Calculated values (SevenNet-0, SevenNet) of the mean nearest-neighbour distance and density are listed for 10 crystals of two elements. The column of mean atomic mass is derived from the formula alone.

| crystal | structure | mean nearest-neighbour distance (Å) | density (g/cm³) | mean atomic mass (u) |
|---|---|---|---|---|
| WP | Pnma | 2.48 | 12.107 | 107.41 |
| HfMn2 | P6_3/mmc | 2.57 | 11.293 | 96.12 |
| NiRh | R-3m | 2.59 | 10.527 | 80.80 |
| Sc2Se3 | Pnma | 2.74 | 5.064 | 65.37 |
| ScGa3 | Cu3Au type | 2.91 | 6.038 | 63.53 |
| FeNi2 | Cmcm | 2.47 | 8.669 | 57.74 |
| CdP4 | P2_1/c | 2.29 | 3.750 | 47.26 |
| Y2O3 | P2_1/m | 2.27 | 5.316 | 45.16 |
| Si3Ge | P2_1/m | 2.38 | 3.060 | 39.22 |
| VBe12 | I4/mmm | 2.14 | 2.445 | 12.24 |

Mean nearest-neighbour distance: maximum 2.91 Å (ScGa3), minimum 2.14 Å (VBe12). Crystals with a larger mean nearest-neighbour distance mostly have a higher mean atomic mass as well. Counterexample: ScGa3 and WP. Mean nearest-neighbour distance: 2.91 Å and 2.48 Å. Mean atomic mass: 63.53 u and 107.41 u. So ScGa3 has the larger mean nearest-neighbour distance and yet the lower mean atomic mass. Likewise, Sc2Se3 has a larger mean nearest-neighbour distance than HfMn2 (2.74 Å compared with 2.57 Å), whereas its mean atomic mass is lower (65.37 u compared with 96.12 u). Similar mean nearest-neighbour distance, different mean atomic mass: WP has 2.48 Å and 107.41 u, FeNi2 has 2.47 Å and 57.74 u.